Listed below are the ionisation energy, minimum direct gap and electron affinity of 8 films that contain oxygen, as calculated with PBE in GPAW. The geometries used here had been obtained beforehand by relaxation with LDA.

| crystal | crystal structure | film | ionisation energy (eV) | minimum direct gap (eV) | electron affinity (eV) |
|---|---|---|---|---|---|
| Li2NbBiO6(11-20) | R-3 | 10.3 Å | 7.1 | 1.178 | 6.0 |
| ZnSnO3(001) | C2/m | 11.6 Å | 7.7 | 1.763 | 6.0 |
| Ta2O5(010) | Cmmm | 19.4 Å | 5.6 | 2.029 | 4.6 |
| KLiNb2O6(0001) | – | 9 Å, K at the surface | 3.3 | 2.936 | 0.5 |
| GeO2(0001) | P3_121 | 11.2 Å | 8.2 | 3.257 | 5.0 |
| SiO2(110) | rutile | 8.8 Å | 7.7 | 3.653 | 4.0 |
| NaLiNb2O6(0001) | – | 9 Å, Na at the surface | 4.8 | 4.085 | 0.7 |
| CO2(100) | P4_12_12 | 6.0 Å | 8.1 | 4.691 | 3.4 |

An inverse relation between electron affinity and minimum direct gap is seen: the crystals with a larger electron affinity mostly show a smaller minimum direct gap. One deviation is seen for SiO2(110) compared with KLiNb2O6(0001): the electron affinity is larger for SiO2(110) (4.0 eV) than for KLiNb2O6(0001) (0.5 eV), whereas the minimum direct gap of SiO2(110) (3.653 eV) is larger than that of KLiNb2O6(0001) (2.936 eV). Values of the minimum direct gap range from 1.178 eV for Li2NbBiO6(11-20) to 4.691 eV for CO2(100).